Crystals that contain zinc: bulk modulus, effective electron mass, Debye temperature and Poisson's ratio

The bulk modulus, effective electron mass, Debye temperature and Poisson's ratio of 14 crystals that contain zinc are given in the table below. None of these values is measured: each was calculated with PBEsol in VASP.

| crystal | structure | bulk modulus (GPa) | electron mass (mₑ) | elastic Debye temperature (K) | Poisson's ratio |
|---|---|---|---|---|---|
| Rb3KZnP2 | R3m | 17 | 0.263 | 169 | 0.2951 |
| MgZn2CdTe4 | Pm | 43 | 0.097 | 191 | 0.3272 |
| ZnCd3Te2Se2 | Cmm2 | 49 | 0.053 | 183 | 0.3482 |
| ZnTe | R3m | 51 | 0.084 | 224 | 0.2963 |
| Zn2TeS | P3m1 | 60 | 0.106 | 266 | 0.3049 |
| MgZn3Se4 | P-4m2 | 60 | 0.114 | 261 | 0.3253 |
| Zn4TeSeS2 | Pm | 65 | 0.123 | 287 | 0.3054 |
| MgZn2SeS2 | Imm2 | 67 | 0.169 | 309 | 0.3307 |
| MgZnS2 | R3m | 67 | 0.194 | 340 | 0.3402 |
| Zn3CdSe2S2 | Cmm2 | 68 | 0.116 | 273 | 0.3275 |
| Ba2ZnTeO6 | Fm-3m | 131 | 0.185 | 412 | 0.2997 |
| Mg2Zn3O5 | Imm2 | 135 | 0.240 | 444 | 0.3605 |
| Mg3Zn3W2N8 | Pm | 143 | 0.992 | 440 | 0.3207 |
| Mg4ZnCdO6 | Pm | 161 | 0.279 | 646 | 0.2625 |

The effective electron mass is largest for Mg3Zn3W2N8, at 0.992 mₑ, and smallest for ZnCd3Te2Se2, at 0.053 mₑ. Broadly speaking, the effective electron mass and the Debye temperature rise together, though there are some exceptions. Rb3KZnP2 goes against this. Its effective electron mass is larger than that of Zn3CdSe2S2 (0.263 mₑ against 0.116 mₑ), yet its Debye temperature is lower (169 K against 273 K).